**The lattice parameter b and lattice parameter a of crystals of space group I2_12_12_1 that contain selenium**

This section treats 12 crystals of space group I2_12_12_1 that contain selenium. The table gives their lattice parameter b and lattice parameter a, each computed with r2SCAN in the unnamed plane-wave code.

| crystal | b (Å) | a (Å) |
|---|---|---|
| ZnCd2Se3 | 7.25 | 4.085 |
| Zn2CdSe3 | 6.93 | 4.102 |
| Zn2HgSe3 | 6.96 | 4.128 |
| AlCuSeS | 5.45 | 5.434 |
| AlAuSeS | 5.86 | 5.584 |
| LiGaSeS | 5.79 | 5.657 |
| AlAgSeS | 5.96 | 5.763 |
| LiInSeS | 5.91 | 5.784 |
| GaCuTeSe | 5.84 | 5.819 |
| SnSeS | 6.12 | 5.937 |
| GaAuTeSe | 6.17 | 6.073 |
| AlAgTeSe | 6.31 | 6.112 |

The lattice parameter b does not follow the lattice parameter a in any evident way here. The series AlCuSeS 5.434 Å, AlAgSeS 5.763 Å, AlAuSeS 5.584 Å changes only one element, moving down its group, but the lattice parameter a follows no single direction.

A mean lattice parameter a of 4.105 Å characterizes the 3 crystals that contain zinc, compared with 5.796 Å for the others. The lattice parameter a spans a range from 4.085 Å for ZnCd2Se3 to 6.112 Å for AlAgTeSe.

Whether every crystal considered here can be made lies beyond what such calculations show. A few exist only on paper.